Table of c-axis Drude plasma energy, elastic constant C11, bulk modulus and shear modulus for elemental crystals

All values of c-axis Drude plasma energy, elastic constant C11, bulk modulus and shear modulus in this table come from PBEsol calculations performed with Quantum ESPRESSO on 9 elemental crystals.

| crystal | c-axis Drude plasma energy (eV) | C11 (GPa) | bulk modulus (GPa) | shear modulus (GPa) |
|---|---|---|---|---|
| Hf (hcp) | 4.4 | 189.89 | 115.0 | 56 |
| Ti (hcp) | 4.0 | 180.37 | 119.9 | 45 |
| Tc (hcp) | 9.3 | 533.42 | 328.7 | 154 |
| Co (hcp) | 6.9 | 414.15 | 242.0 | 121 |
| Os (hcp) | 9.5 | 797.12 | 434.6 | 283 |
| Y (hcp) | 5.3 | 77.63 | 42.8 | 27 |
| Ti (P6/mmm) | 3.3 | 206.42 | 120.9 | 64 |
| Re (hcp) | 8.8 | 655.28 | 393.7 | 188 |
| Zr (hcp) | 4.5 | 144.85 | 98.9 | 32 |

Among these crystals, Os has the highest c-axis Drude plasma energy, 9.5 eV, and Ti (P6/mmm) the lowest c-axis Drude plasma energy, 3.3 eV. Crystals with a higher shear modulus tend to have a higher c-axis Drude plasma energy as well. One deviation concerns Ti (P6/mmm) and Y, where the shear modulus is higher for Ti (P6/mmm) (64 GPa, compared with 27 GPa for Y) but the c-axis Drude plasma energy of Ti (P6/mmm) (3.3 eV) is lower than that of Y (5.3 eV).